# Net spin moment per atom and formation energy of crystals of four elements

For 8 crystals of four elements, the net spin moment per atom and formation energy were calculated with PBE+U, using VASP. The results are given in the following table. The column for the mean atomic mass was determined by the formula of each compound, not by the calculations.

| crystal | mean atomic mass (u) | net moment per atom (μB) | formation energy (eV/atom) |
|---|---|---|---|
| BaYMnO4 (Pnma) | 49.31 | 0.00 | -3.04 |
| LiLa4CoO8 (Cmmm) | 53.54 | 0.00 | -3.25 |
| LaFe3B4O12 (C2) | 27.08 | 0.25 | -2.59 |
| MgTa2Ni2O8 (C2/c) | 48.58 | 0.31 | -2.69 |
| YMnTlO4 (P4/nmm) | 58.89 | 0.43 | -2.37 |
| Mg2MnAlO5 (Ima2) | 23.39 | 0.44 | -2.77 |
| Sr8Mn3RuO16 (I4/mmm) | 43.67 | 0.46 | -2.67 |
| EuAlAu3Ge6 (R-3c) | 109.60 | 0.65 | -0.16 |

The formation energy was highest for EuAlAu3Ge6, at -0.16 eV/atom, and lowest for LiLa4CoO8, at -3.25 eV/atom. A tendency was apparent for the net spin moment per atom to be larger in crystals whose formation energy was higher. A comparison of LaFe3B4O12 and Mg2MnAlO5 gave a contrary result: LaFe3B4O12 had a higher formation energy (-2.59 eV/atom, against -2.77 eV/atom for Mg2MnAlO5), but its net spin moment per atom was smaller (0.25 μB, against 0.44 μB).